Here we turn to 6 crystals of space group Imma that contain ruthenium. Their density, lattice parameter c, volume per atom and lattice parameter b, as listed in the table, come from calculations with r2SCAN performed in the unnamed code.

| crystal | density (g/cm³) | c (Å) | volume per atom (Å³) | b (Å) |
|---|---|---|---|---|
| RuW | 16.036 | 5.47 | 14.751 | 7.832 |
| InRuPb | 10.397 | 6.54 | 22.525 | 6.585 |
| NbCoRu | 10.055 | 6.94 | 13.923 | 5.005 |
| RuPbO3 | 9.563 | 5.66 | 12.373 | 7.838 |
| Co2RuO4 | 6.711 | 8.65 | 10.001 | 5.872 |
| SrRuO3 | 6.477 | 5.62 | 12.135 | 7.815 |

No crystal in the table exceeds InRuPb in volume per atom (22.525 Å³), and none falls below Co2RuO4 (10.001 Å³). Broadly speaking, density and volume per atom move together: the crystals whose density is higher mostly show a larger volume per atom. A comparison of RuW with InRuPb runs the other way. With 16.036 g/cm³ against 10.397 g/cm³, the density of RuW is higher, while its volume per atom, 14.751 Å³ against 22.525 Å³, is smaller. Expressed as a formula, density equals the mean atomic mass in u divided by the volume per atom in Å³, multiplied by 1.6605 to give g/cm³. The 3 crystals that contain oxygen have a mean volume per atom of 11.503 Å³, compared with 17.066 Å³ for the rest.